Here we compare 11 crystals of space group P-42_1m by their mean nearest-neighbour distance, band gap and density. Every value comes from a PBE calculation in the unnamed code.

```json
[
  {"crystal": "Sc2Si3N4O3", "mean nearest-neighbour distance (Å)": 1.7613, "band gap (eV)": 2.4, "density (g/cm³)": 3.441},
  {"crystal": "Y2Si3N4O3", "mean nearest-neighbour distance (Å)": 1.8040, "band gap (eV)": 2.8, "density (g/cm³)": 4.216},
  {"crystal": "La2Si3N4O3", "mean nearest-neighbour distance (Å)": 1.8272, "band gap (eV)": 2.9, "density (g/cm³)": 4.890},
  {"crystal": "TiNbO4", "mean nearest-neighbour distance (Å)": 2.0026, "band gap (eV)": 0.0, "density (g/cm³)": 4.973},
  {"crystal": "SiGeO4", "mean nearest-neighbour distance (Å)": 1.8027, "band gap (eV)": 2.7, "density (g/cm³)": 5.142},
  {"crystal": "TiRuO4", "mean nearest-neighbour distance (Å)": 1.9464, "band gap (eV)": 0.0, "density (g/cm³)": 5.528},
  {"crystal": "GeSnO4", "mean nearest-neighbour distance (Å)": 1.9446, "band gap (eV)": 0.7, "density (g/cm³)": 6.349},
  {"crystal": "Cu3Se2", "mean nearest-neighbour distance (Å)": 2.4629, "band gap (eV)": 0.0, "density (g/cm³)": 6.483},
  {"crystal": "TiWO4", "mean nearest-neighbour distance (Å)": 1.9745, "band gap (eV)": 0.0, "density (g/cm³)": 7.373},
  {"crystal": "WMoO4", "mean nearest-neighbour distance (Å)": 1.9929, "band gap (eV)": 0.0, "density (g/cm³)": 8.408},
  {"crystal": "HfWO4", "mean nearest-neighbour distance (Å)": 2.0069, "band gap (eV)": 0.0, "density (g/cm³)": 9.707}
]
```

Crystals with a larger band gap mostly have a smaller mean nearest-neighbour distance. With a band gap of 2.9 eV, La2Si3N4O3 outranks Sc2Si3N4O3 at 2.4 eV. Its mean nearest-neighbour distance, however, comes out larger: 1.8272 Å for La2Si3N4O3 against 1.7613 Å for Sc2Si3N4O3. In the series Sc2Si3N4O3 1.7613 Å, Y2Si3N4O3 1.8040 Å, La2Si3N4O3 1.8272 Å, only one element changes, moving down a group of the periodic table, and the mean nearest-neighbour distance rises at every step.